### Values of mean nearest-neighbour distance and reflectance at 589 nm for a set of crystals of two elements

We calculate the mean nearest-neighbour distance and reflectance at 589 nm of 11 crystals of two elements with PBEsol in VASP, and the table below gives the results. The mean atomic mass comes straight from the formula. It is not an output of the calculations.

| crystal | mean nearest-neighbour distance (Å) | reflectance at 589 nm (%) | mean atomic mass (u) |
|---|---|---|---|
| CaF2 (fluorite) | 2.350 | 4.54 | 26.02 |
| SiN2 (Pa-3) | 1.607 | 17.26 | 18.70 |
| TeO2 (P4_12_12) | 1.918 | 22.34 | 53.20 |
| PbSe2 (Pbcn) | 2.634 | 40.12 | 121.71 |
| Al2Mo3 (P4/mbm) | 2.524 | 49.27 | 68.36 |
| TaP (I4_1md) | 2.511 | 49.48 | 105.96 |
| TiSe2 (Pbcn) | 2.462 | 49.77 | 68.60 |
| IrPb (NiAs type) | 2.767 | 56.53 | 199.71 |
| Al3Fe5 (Cmmm) | 2.418 | 57.78 | 45.02 |
| Cd2Si (antifluorite) | 2.757 | 60.20 | 84.30 |
| Ta7Ag (Im-3m) | 2.829 | 64.36 | 171.81 |

A rough rule holds in this set. A higher reflectance at 589 nm tends to come with a larger mean nearest-neighbour distance. Treat it as a tendency only. Here is a case that breaks the rule. Al3Fe5 has a reflectance at 589 nm of 57.78 %, PbSe2 one of 40.12 %. So the reflectance at 589 nm is higher for Al3Fe5. Its mean nearest-neighbour distance is 2.418 Å, though, and that is smaller than 2.634 Å for PbSe2. For Ta7Ag the reflectance at 589 nm is 64.36 %. No crystal in the table goes above that. For CaF2 it is 4.54 %, and none goes below.